# Calculated distance to the site's neighbours and change in volume per atom for point defects in crystals that contain yttrium

So what's in the table: 11 point defects in crystals that contain yttrium, with distance to the site's neighbours and change in volume per atom for each, worked out using PET-OMAD-S+D3(BJ) in UPET.

```
crystal,crystal structure,defect,mean distance to neighbours (Å),change in volume (%)
Y2O3,P-3m1,"Al-doped, cell of 45 atoms",2.37,-0.5
YN,rock salt,"Hf-doped, cell of 32 atoms",2.28,-1.8
YPtSb,half-Heusler,25% Ge,2.73,-1.7
YScGaN3,P3m1,16.7% Ge,2.11,-0.3
YSc2AlN4,C2/m,"12.5% Zr, +1% biaxial strain in the (100) plane",2.23,0.2
YGa3N4,P3m1,"In-doped, cell of 32 atoms",2.14,2.0
Y3Sc2InN6,P3m1,"Mg-doped, cell of 36 atoms",2.33,-1.3
YBiTe3,R3m,"16.7% I, +0.8% biaxial strain in the (0001) plane",3.51,3.9
Y2AlGaN4,P2/m,"Ti-doped, cell of 32 atoms",2.13,-0.1
YScInN3,I4mm,3.7% O,2.36,0.0
YSc5GaN7,Cm,7.14% S,2.40,3.5
```

Between distance to the site's neighbours and change in volume per atom there's no clear relation in this table. Al-doped Y2O3 and YSc5GaN7 with 7.14% S show that matching distance to the site's neighbours doesn't mean matching change in volume per atom: 2.37 Å and 2.40 Å for distance to the site's neighbours, but -0.5 % and 3.5 % for change in volume per atom.